Table of crystals that contain sulfur: Young's modulus, formation energy, Poisson's ratio and transverse speed of sound

Calculated Young's modulus, formation energy, Poisson's ratio and transverse speed of sound are given for 11 crystals that contain sulfur. The calculations were done with PET-OMAD-S in UPET.

```
crystal        structure  Young's modulus (GPa)  formation energy (eV/atom)  Poisson's ratio  transverse speed of sound (km/s)
InTlS2            I4/mcm                     36                     −0.5194             0.31                              1.47
Cd4Te2SeS             Pm                     38                     −0.4561             0.36                              1.59
ScSbTe2S              Cm                     39                     −0.7704             0.22                              1.72
Na7LiS4            P-43m                     40                     −1.0853             0.28                              2.91
CdHgS2                Cm                     41                     −0.4096             0.38                              1.55
Mg2CdSeS2         Cmc2_1                     43                     −1.1130             0.37                              2.14
Zn3Cd2TeS4           R3m                     54                     −0.6116             0.35                              2.03
MgZnCdS3          C222_1                     56                     −0.9495             0.35                              2.35
Ga2HgS4              I-4                     56                     −0.5827             0.26                              2.11
AlInS3          P6_3/mmc                     81                     −0.7656             0.34                              2.80
Zr2Hf2Si4SeS3       I4mm                    205                     −1.2557             0.24                              3.48
```

When the crystals are compared, a higher transverse speed of sound is usually matched by a lower formation energy. One exception is Ga2HgS4 compared with ScSbTe2S: Ga2HgS4 has the higher transverse speed of sound of the two (2.11 km/s against 1.72 km/s), yet its formation energy is higher (−0.5827 eV/atom against −0.7704 eV/atom).

The transverse speed of sound is almost equal for Mg2CdSeS2 (2.14 km/s) and Ga2HgS4 (2.11 km/s). The formation energy, however, is −1.1130 eV/atom for Mg2CdSeS2 and −0.5827 eV/atom for Ga2HgS4. Of all entries, the formation energy of CdHgS2 is highest (−0.4096 eV/atom). That of Zr2Hf2Si4SeS3 is lowest (−1.2557 eV/atom).